Computed mean nearest-neighbour distance and surface energy of films that contain antimony

Each row holds one of 12 films that contain antimony. The columns give mean nearest-neighbour distance and surface energy. The values come from calculations with PET-OMat-S in UPET.

| crystal | crystal structure | film | mean nearest-neighbour distance (Å) | surface energy (J/m²) |
|---|---|---|---|---|
| Na3Sb(0001) | P6_3/mmc | 4.8 Å | 3.0690 | 0.3 |
| GaNi2Sb(100) | Pmn2_1 | 3.7 Å | 2.4032 | 0.9 |
| Al2Ga3Sb5(11-20) | R3m | 6.6 Å | 2.6848 | 0.5 |
| V2MnCoSb2(11-20) | R3m | 4.1 Å | 2.3533 | 1.4 |
| NiAuSb2(11-20) | P-3m1 | 8.4 Å | 2.5917 | 0.6 |
| BiSb3Te5Se(010) | Cm | 4.3 Å | 2.7591 | 0.1 |
| Al3In3SbAs3P2(10-10) | P31m | 12.4 Å | 2.4782 | 0.5 |
| AlSb(110) | zinc blende | 19.6 Å | 2.6874 | 0.5 |
| Al3SbAs2(010) | Imm2 | 12.4 Å | 2.5078 | 0.7 |
| Ca2Sb(100) | I4/mmm | 4.7 Å | 3.1235 | 0.4 |
| AlGaIn2Sb4(010) | Cm | 9.1 Å | 2.7347 | 0.4 |
| GeSb(001) | rock salt | 14.3 Å | 2.8321 | 0.3 |

At 1.4 J/m², V2MnCoSb2(11-20) has the highest surface energy in the table. At the other end stands BiSb3Te5Se(010), with 0.1 J/m². A larger mean nearest-neighbour distance mostly goes with a lower surface energy. This is a tendency, not a strict rule. Compare Ca2Sb(100) with BiSb3Te5Se(010). The mean nearest-neighbour distance of Ca2Sb(100) is larger: 3.1235 Å against 2.7591 Å. The surface energy of Ca2Sb(100) is higher: 0.4 J/m² against 0.1 J/m². The tendency also fails for NiAuSb2(11-20) and Al3In3SbAs3P2(10-10). NiAuSb2(11-20) has the larger mean nearest-neighbour distance, with 2.5917 Å compared with 2.4782 Å. Its surface energy of 0.6 J/m² is nonetheless higher than the value of 0.5 J/m² for Al3In3SbAs3P2(10-10).